### Density and lattice parameter c of crystals of space group P4/nmm that contain nitrogen

Below are 9 crystals of space group P4/nmm that contain nitrogen. The density and lattice parameter c shown for them are TPSS results from VASP.

```
crystal,density (g/cm³),c (Å)
TaCrN,12.323,7.369
TaMoN,12.947,7.828
TiTaN,10.677,7.964
TaNbN,12.028,8.049
GaAlN2,5.753,8.342
TiAlN2,4.723,8.417
SrZnNF,5.354,8.444
ScAlN2,4.101,8.461
TaAlN,9.359,9.036
```

TaMoN has the highest density here, 12.947 g/cm³. ScAlN2 has the lowest, 4.101 g/cm³. Put the lattice parameter c next to the density. Where the lattice parameter c is larger, the density is mostly lower. Not every pair follows this. For TaAlN, the lattice parameter c is 9.036 Å, above the 8.417 Å of TiAlN2. But the density of TaAlN is 9.359 g/cm³, which is higher than the 4.723 g/cm³ of TiAlN2. Look at the 5 crystals that contain tantalum. On average their density is 11.467 g/cm³. For the rest it is 4.983 g/cm³.